### A table of crystals of the CsCl type that contain nitrogen with their density and volume per atom

In the table, 8 crystals of the CsCl type that contain nitrogen appear with their density and volume per atom. Each value was calculated with PBE in VASP 6.6.1.

| crystal | density (g/cm³) | volume per atom (Å³) |
|---|---|---|
| BN | 3.30 | 6.25 |
| GaN | 6.74 | 10.32 |
| GdN | 10.16 | 13.99 |
| AlN | 3.82 | 8.90 |
| SiN | 3.92 | 8.92 |
| GeN | 6.45 | 11.16 |
| TaN | 15.52 | 10.43 |
| HfN | 14.35 | 11.14 |

Reading down the column, we found the largest volume per atom for GdN (13.99 Å³) and the smallest volume per atom for BN (6.25 Å³). As a rule, though not without exceptions, the crystals with the higher density were also those with the larger volume per atom.

One exception was TaN. Its density of 15.52 g/cm³ was higher than the 10.16 g/cm³ of GdN, but its volume per atom of 10.43 Å³ was smaller than the 13.99 Å³ of GdN. We used the relation that density equals the mean atomic mass over the volume per atom. For masses in u and volumes in Å³, the result was multiplied by 1.6605 to obtain g/cm³. Along the series BN 6.25 Å³, AlN 8.90 Å³, GaN 10.32 Å³, where one element moved down its group, the volume per atom grew steadily.